Table of densities of states near the Fermi level for crystals of three elements

We now look at 8 crystals of three elements. Their densities of states near the Fermi level, as given below, come from AM05 calculations carried out in ABINIT. All structures had first been relaxed with r2SCAN, and the calculations were then done on those structures. We should keep in mind that the mean atomic mass comes from the formula alone, not from the calculations.

| crystal | mean atomic mass (u) | DOS within 0.2 eV of the Fermi level (states/eV per atom) |
|---|---|---|
| HfTaSi (P3_212) | 129.2 | 0.68 |
| BaTiTe3 (P6_3/mmc) | 113.6 | 0.44 |
| In3Ag2Sn (C2/m) | 113.2 | 0.42 |
| TaSiGe (P3_212) | 93.9 | 0.35 |
| TiFe2Sn (Heusler) | 69.6 | 0.28 |
| InSnO4 (I-4m2) | 49.6 | 1.16 |
| SrRuO3 (I4/mcm) | 47.3 | 0.59 |
| Ti4CN3 (Cmmm) | 30.7 | 0.37 |

For the density of states near the Fermi level, the two extremes are InSnO4, at 1.16 states/eV per atom, and TiFe2Sn, at 0.28 states/eV per atom. The density of states near the Fermi level does not follow the mean atomic mass in any clear way across this table. The mean density of states near the Fermi level is 0.36 states/eV per atom among the 3 crystals that contain titanium and 0.64 states/eV per atom among the rest.